For 12 crystals of space group Amm2, we calculate the effective hole mass and band gap with PBE, running the calculations in GPAW 26.7.0, and collect the results in the table below. The mean atomic mass does not come from the calculations. It follows directly from the chemical formula.

| crystal | hole mass (mₑ) | mean atomic mass (u) | band gap (eV) |
|---|---|---|---|
| Ga3AlAs4 | 0.08 | 66.98 | 0.4 |
| Ga2In2AsP3 | 0.09 | 67.12 | 0.4 |
| Al4SbAs2P | 0.23 | 51.31 | 0.7 |
| Al12SbAsP10 | 0.40 | 34.59 | 0.9 |
| Na4Ag2SbAs | 0.41 | 63.05 | 0.6 |
| GaTlTeSe | 0.60 | 120.17 | 0.5 |
| ScTaPb2O6 | 0.62 | 73.63 | 2.8 |
| HfGeO3 | 0.87 | 59.82 | 2.5 |
| Sr2ZrSnO6 | 1.42 | 48.12 | 2.4 |
| KLaZr2O6 | 1.46 | 45.64 | 3.3 |
| KTi2BiO6 | 1.60 | 43.98 | 2.6 |
| ZrHf2MoO8 | 1.74 | 56.01 | 0.8 |

Split the table in two: 6 crystals contain oxygen and average a band gap of 2.4 eV, and the remaining ones average 0.6 eV. Crystals with a larger band gap mostly have a larger effective hole mass as well. The trend does not hold for ScTaPb2O6 and ZrHf2MoO8. The band gap of ScTaPb2O6 (2.8 eV) exceeds that of ZrHf2MoO8 (0.8 eV), while the effective hole mass of ScTaPb2O6 (0.62 mₑ) is smaller than the 1.74 mₑ of ZrHf2MoO8. PBE tends to give band gaps that are smaller than the measured values. These calculations do not show whether all of these crystals can actually be made, and some of them exist only on paper.